# Crystals of space group P-6m2: mean nearest-neighbour distance and elastic constant C44

The table below lists the mean nearest-neighbour distance and elastic constant C44 of 17 crystals of space group P-6m2, all calculated with MACE-MPA-0 in MACE.

| crystal | mean nearest-neighbour distance (Å) | C44 (GPa) |
|---|---|---|
| VCo2MoP4 | 2.28 | 145.3 |
| Al6CoPt | 2.46 | 33.2 |
| Y2Te2Se | 2.97 | 10.9 |
| MnFe2Co | 2.46 | 52.0 |
| Co2Ni2SiGe | 2.33 | 55.4 |
| TaNb4C2N3 | 2.24 | 82.6 |
| Al6CoAg | 2.48 | 9.0 |
| Au3Pd3Sn2 | 2.90 | 15.0 |
| NiAuPd2Ge2 | 2.58 | 10.5 |
| TaVBe2Ga2 | 2.36 | 141.7 |
| Fe3Mo3Sn2 | 2.56 | 30.4 |
| ZrHfN2 | 2.28 | 126.8 |
| Zr3TaC4 | 2.20 | 122.1 |
| AgSn3 | 3.11 | 5.1 |
| TaNb4N5 | 2.23 | 131.7 |
| ZnIn2SiO6 | 1.92 | 46.2 |
| Ca4As2Se | 2.82 | 11.4 |

The largest mean nearest-neighbour distance in the table belongs to AgSn3 (3.11 Å), and the smallest to ZnIn2SiO6 (1.92 Å). On the whole, crystals with a higher elastic constant C44 have a smaller mean nearest-neighbour distance. The tendency is not without exceptions. Compare TaVBe2Ga2 and ZnIn2SiO6. Although TaVBe2Ga2 has the higher elastic constant C44 (141.7 GPa, with 46.2 GPa for ZnIn2SiO6), its mean nearest-neighbour distance is larger, at 2.36 Å against 1.92 Å. Another pair that goes against the trend is Au3Pd3Sn2 and Al6CoAg. The elastic constant C44 of Au3Pd3Sn2 is higher (15.0 GPa vs 9.0 GPa), but its mean nearest-neighbour distance of 2.90 Å is larger than the 2.48 Å of Al6CoAg.